What follows is a table of formation energy, density and mean nearest-neighbour distance for 10 crystals of space group I4/mcm, computed with PBEsol in GPAW 26.7.0. Mean atomic mass in the table comes from the formula, not from the calculations.

| crystal | formation energy (eV/atom) | density (g/cm³) | mean nearest-neighbour distance (Å) | mean atomic mass (u) |
|---|---|---|---|---|
| Hf2Ge | -0.719 | 12.607 | 2.748 | 143 |
| Co2Pd | 0.483 | 9.387 | 2.270 | 75 |
| Al2Pt | -0.685 | 8.572 | 2.627 | 83 |
| FeGe2 | -0.176 | 8.056 | 2.492 | 67 |
| Al2Au | -0.241 | 8.020 | 2.655 | 84 |
| V5PbB2 | -0.270 | 7.917 | 2.221 | 60 |
| ZnPbSe2 | -0.472 | 7.886 | 2.666 | 108 |
| InTlSe2 | -0.487 | 7.345 | 2.811 | 119 |
| Cs3CdBr5 | -1.640 | 4.268 | 3.043 | 101 |
| Cs3ZnBr5 | -1.676 | 4.209 | 2.931 | 96 |

Crystals with a higher formation energy mostly have a smaller mean nearest-neighbour distance, though not in every case. Not every crystal follows the trend. For FeGe2 the formation energy is -0.176 eV/atom, higher than the -0.270 eV/atom of V5PbB2, and still its mean nearest-neighbour distance (2.492 Å) is larger than that of V5PbB2 (2.221 Å).